The values in this table are volume per atom and density for 10 crystals that contain oxygen, calculated in LAMMPS at the Vashishta level. The average atomic mass is just a consequence of the composition, so it is not an output of the calculations.

```
crystal          volume per atom (Å³)  mean atomic mass (u)  density (g/cm³)
SiO2 (P6_422)                  13.329                  20.0              2.5
SiO2 (I4/mmm)                  17.430                  20.0              1.9
SiO2 (I-4m2)                   20.551                  20.0              1.6
SiO2 (Cc)                      14.427                  20.0              2.3
SiO2 (P2_1)                    14.364                  20.0              2.3
SiO2 (P6_222)                  13.329                  20.0              2.5
SiO2 (C2)                      17.154                  20.0              1.9
SiO2 (P3_121)                  12.582                  20.0              2.6
SiO2 (P6_3/mmc)                17.141                  20.0              1.9
SiO2 (P4_12_12)                13.536                  20.0              2.5
```

In most cases, a crystal whose density is higher has a volume per atom that is smaller. The volume per atom is largest for SiO2 (I-4m2), with 20.551 Å³, and smallest for SiO2 (P3_121), with 12.582 Å³.